**Calculated band gap and effective hole mass of crystals that contain hafnium**

The table below gives the band gap and effective hole mass of 9 crystals that contain hafnium, all calculated with AM05 in SIESTA 5.4.2. All structures used here had first been relaxed with r2SCAN.

| crystal | band gap (eV) | hole mass (mₑ) |
|---|---|---|
| HfTiO4 (Pmc2_1) | 2.73 | 3.711 |
| HfO2 (fluorite) | 3.79 | 0.706 |
| HfTi3O8 (C2/m) | 1.91 | 2.510 |
| BaHfAs2O8 (P-3m1) | 3.82 | 1.868 |
| HfSi3O8 (C2/m) | 3.33 | 1.540 |
| ZrHfTi2O8 (Cmm2) | 2.26 | 2.205 |
| Zr3HfO8 (C2/m) | 3.48 | 2.165 |
| HfZnN2 (I4_1/amd) | 1.04 | 0.567 |
| HfSi2GeO8 (P3m1) | 4.56 | 1.905 |

In this table the largest band gap belongs to HfSi2GeO8 (4.56 eV) and the smallest to HfZnN2 (1.04 eV). The band gap and the effective hole mass show no clear relation in this table.